### Volume per atom and density of crystals of 5 elements: calculated values

In the table that follows, 10 crystals of 5 elements are listed together with their volume per atom and density. These values were not measured but calculated, with PBEsol in VASP. No calculation was needed for the mean atomic mass, which was obtained from the formula of each crystal.

```
crystal         structure  volume per atom (Å³)  mean atomic mass (u)  density (g/cm³)
BaSr3Mg2P3Cl3          Cm                 29.04                  54.0              3.1
Al5InSbAs3P2           Cm                 23.80                  54.9              3.8
CaAlInTe2S2            C2                 29.99                  71.6              4.0
AlIn4SbAsP3            P1                 26.34                  77.6              4.9
ZnAg2GeSe2S2         Fmm2                 22.49                  72.0              5.3
CdAg2SnSe2S2         Fmm2                 25.43                  83.6              5.5
Sc3ZrHf4Si4Ge4         Cm                 17.55                  83.9              7.9
La2Zn3NiPd3Ge3       P3m1                 17.52                  89.2              8.5
ZrTi2Ta2VC6          P3m1                 10.54                  56.0              8.8
ZrTa2NbSi3Ge           Pm                 16.37                  87.9              8.9
```

As a tendency, the volume per atom decreased across the table as the density increased. One exception was AlIn4SbAsP3: its density was higher than that of Al5InSbAs3P2 (4.9 g/cm³ against 3.8 g/cm³), yet its volume per atom, 26.34 Å³, was larger than the 23.80 Å³ of Al5InSbAs3P2. AlIn4SbAsP3 turned out denser than Al5InSbAs3P2 despite its larger volume per atom, because its atoms were heavier on average. The mean atomic masses were 77.6 u and 54.9 u, and since density is mass over volume per atom, this accounted for the result. Among the crystals of the table, CaAlInTe2S2 had the largest volume per atom, at 29.99 Å³, and ZrTi2Ta2VC6 the smallest, at 10.54 Å³.